Crystals of space group I4/mmm that contain antimony: formation energy and mean nearest-neighbour distance

Using UPET and PET-OMat-S, the formation energy and mean nearest-neighbour distance were calculated for 7 crystals of space group I4/mmm that contain antimony. The results are tabulated below.

| crystal | formation energy (eV/atom) | mean nearest-neighbour distance (Å) |
|---|---|---|
| LuZrSb | -0.735 | 3.044 |
| SrVSb2 | -0.421 | 2.965 |
| InAu4Sn2Sb | -0.125 | 2.873 |
| Al3Sb | 0.201 | 2.900 |
| InCu4Sn2Sb | 0.195 | 2.705 |
| Ni4AgSn2Sb | 0.170 | 2.578 |
| InAg4Sn2Sb | 0.161 | 2.907 |

The largest mean nearest-neighbour distance in the table belongs to LuZrSb (3.044 Å), and the smallest to Ni4AgSn2Sb (2.578 Å). Taken as a whole, the entries with a higher formation energy show a smaller mean nearest-neighbour distance in most cases. One departure concerns Al3Sb and Ni4AgSn2Sb. The formation energy is 0.201 eV/atom for Al3Sb and 0.170 eV/atom for Ni4AgSn2Sb, while the mean nearest-neighbour distance is 2.900 Å and 2.578 Å respectively, so the mean nearest-neighbour distance of Al3Sb is larger despite the higher formation energy. Replacing one element by the next one down its group does not change the mean nearest-neighbour distance in a single direction: InCu4Sn2Sb 2.705 Å, InAg4Sn2Sb 2.907 Å, InAu4Sn2Sb 2.873 Å.

It should be kept in mind that these calculations do not establish whether each crystal can be made. Some of the crystals exist only on paper.